The density and entropy at 298 K of crystals that contain platinum

Using PBEsol in Quantum ESPRESSO 7.5, we obtain the density and entropy at 298 K of 8 crystals that contain platinum. The table below lists the results.

```
crystal                density (g/cm³)  entropy at 298 K (J/(K·mol of atoms))
TiPtSi (half-Heusler)              9.1                                     26
PtSi (Pnma)                       12.5                                     31
VPt (P4/mmm)                      14.9                                     32
Al3Pt (Pm-3n)                      7.6                                     34
ScPt3 (Cu3Au type)                17.0                                     35
YPt3 (Cu3Au type)                 16.7                                     39
AgPt (P4/mmm)                     16.0                                     41
Pt3Pb (Cu3Au type)                19.6                                     46
```

The density ranges from 7.6 g/cm³ for Al3Pt to 19.6 g/cm³ for Pt3Pb. In most cases, a crystal with a higher density also has a higher entropy at 298 K. An exception is PtSi: its density of 12.5 g/cm³ is higher than that of Al3Pt (7.6 g/cm³), while its entropy at 298 K of 31 J/(K·mol of atoms) is lower than that of Al3Pt (34 J/(K·mol of atoms)).